### Computed density of states near the Fermi level and work function, single layers

Below are density of states near the Fermi level and work function of 11 single layers. All values come from PBE+rVV10L calculations run in VASP 6.6.1. Structures were relaxed beforehand with PBE+D3(BJ).

```
crystal	DOS within 0.2 eV of the Fermi level (states/eV per atom)	work function (eV)
MoTe2	0.260	4.491
YCI	0.280	4.404
TiSe2	0.309	5.314
ReWSe4	0.374	4.354
TaGaTe4	0.387	4.814
HgSiSeC	0.425	4.084
TaWS4	0.430	5.834
NbWS4	0.462	5.898
VWS4	0.513	5.858
TaS2	0.741	5.927
AgF2	0.866	7.190
```

The work function is largest for AgF2 and smallest for HgSiSeC, at 7.190 eV and 4.084 eV. As a rule, though not without exceptions, a crystal with a larger work function also has a higher density of states near the Fermi level. MoTe2 and HgSiSeC run against this: MoTe2 has the larger work function (4.491 eV against 4.084 eV), yet its density of states near the Fermi level is lower, 0.260 states/eV per atom against 0.425 states/eV per atom. NbWS4 and TaS2 have nearly the same work function (5.898 eV and 5.927 eV), but their density of states near the Fermi level differs clearly: 0.462 states/eV per atom against 0.741 states/eV per atom. Averaged over the 3 crystals that contain selenium, the work function is 4.584 eV, against 5.552 eV for the remaining ones.